**Maximum gap near the Fermi level and maximum atomic spin moment for point defects in crystals that contain sulfur**

The table holds calculated maximum gap near the Fermi level and maximum atomic spin moment. It covers 9 point defects in crystals that contain sulfur. The method is HSE06, and the program is VASP 6.6.1. The crystal structures were relaxed with r2SCAN+rVV10 before these calculations.

| crystal | crystal structure | defect | max. gap near the Fermi level (eV) | max. spin moment of an atom (μB) |
|---|---|---|---|---|
| ZrS2 | CdI2 type | Ag-doped, cell of 27 atoms | 0.83 | 0.2 |
| SiS2 | Ibam | Bi-doped, cell of 48 atoms | 2.41 | 0.3 |
| SnS2 | CdI2 type | 16.7% Li | 0.71 | 0.3 |
| SnPS3 | R-3 | Ga-doped, cell of 30 atoms | 0.64 | 0.3 |
| WMo3Te5S3 | Cm | F-doped, cell of 24 atoms | 0.64 | 0.9 |
| HfS2 | CdI2 type | Ru-doped, cell of 27 atoms | 0.70 | 1.5 |
| WSeS | P-6m2 | W-on-S antisite, cell of 24 atoms | 0.70 | 1.8 |
| Sb2S3 | Pnma | V-doped, cell of 40 atoms | 1.54 | 1.9 |
| Mn2Ga2S5 | P-3m1 | H interstitial, cell of 37 atoms | 1.07 | 4.5 |

The maximum atomic spin moment ranges from 0.2 μB for Ag-doped ZrS2 to 4.5 μB for the H interstitial in Mn2Ga2S5. Sorting by maximum atomic spin moment gives no clear order in maximum gap near the Fermi level.